# Electron affinity and band gap for a set of films that contain chlorine

Below are 6 films that contain chlorine with their electron affinity and band gap. The values come from calculations with PBE, run in VASP 6.6.1. The structures come from an earlier relaxation with r2SCAN.

| crystal | crystal structure | film | electron affinity (eV) | band gap (eV) |
|---|---|---|---|---|
| Si2Ge2Cl(0001) | – | 13 Å, H-capped, Cl at the surface | 5.35 | 0.517 |
| CdHClO(11-20) | P6_3mc | 9.1 Å | 4.04 | 2.928 |
| Cs2NaInCl6(110) | Fm-3m | 14.8 Å | 3.93 | 2.901 |
| LiCl(110) | rock salt | 14.3 Å | 1.55 | 5.169 |
| BaClF(100) | P4/nmm | 10.9 Å | 1.15 | 4.859 |
| KClO3(11-20) | R3m | 8.6 Å | 1.10 | 5.387 |

The electron affinity ranges from 1.10 eV for KClO3(11-20) to 5.35 eV for Si2Ge2Cl(0001). The electron affinity and the band gap tend to move in opposite directions. A larger electron affinity mostly goes with a smaller band gap. Compare CdHClO(11-20) and Cs2NaInCl6(110). CdHClO(11-20) has a larger electron affinity, 4.04 eV against 3.93 eV. Yet its band gap is larger, 2.928 eV against 2.901 eV.